## Table of outward shift of the neighbours, maximum shift of a host atom and defect formation energy for antimony vacancies in crystals that contain arsenic

In this round I calculated outward shift of the neighbours, maximum shift of a host atom and defect formation energy for 7 antimony vacancies in crystals that contain arsenic using the unnamed code with PBE, and I list the values here.

| crystal | crystal structure | defect | mean outward shift of neighbours (Å) | max. shift of a host atom (Å) | defect formation energy (eV) |
|---|---|---|---|---|---|
| GaIn2SbAs2 | P-3m1 | Sb vacancy, −0.8% biaxial strain in the (0001) plane, cell of 23 atoms | 0.073 | 0.086 | 0.024 |
| Ga3SbAs2 | P3m1 | Sb vacancy, cell of 23 atoms | -0.143 | 0.628 | 2.171 |
| Ga2SbAs | R3m | Sb vacancy, cell of 27 atoms | -0.322 | 0.633 | 2.198 |
| Ga3InSb3As | Amm2 | Sb vacancy (next to 2 Ga and 2 In), cell of 31 atoms | -0.373 | 0.758 | 1.374 |
| In3Sb2As | C222_1 | Sb vacancy (site 2 of 2), cell of 23 atoms | -0.058 | 0.787 | 1.928 |
| Al2SbAs | Cm | Sb vacancy (site 3 of 3), cell of 23 atoms | -0.215 | 0.817 | 2.990 |
| Al2In2Sb3As | Pm | Sb vacancy (site 3 of 6), cell of 31 atoms | -0.180 | 1.092 | 2.537 |

As far as I can see, the maximum shift of a host atom tends to follow the defect formation energy: where the defect formation energy is higher, the maximum shift of a host atom is usually larger too. I note an exception in the Sb vacancy in Ga3SbAs2 compared with the Sb vacancy in Ga3InSb3As: its defect formation energy is higher (2.171 eV versus 1.374 eV), while its maximum shift of a host atom is smaller (0.628 Å versus 0.758 Å).

Averaged over the 4 crystals that contain gallium, the maximum shift of a host atom is 0.526 Å. For the rest it is 0.899 Å. I find the largest maximum shift of a host atom for the Sb vacancy in Al2In2Sb3As, at 1.092 Å, and the smallest maximum shift of a host atom for the Sb vacancy in GaIn2SbAs2, at 0.086 Å.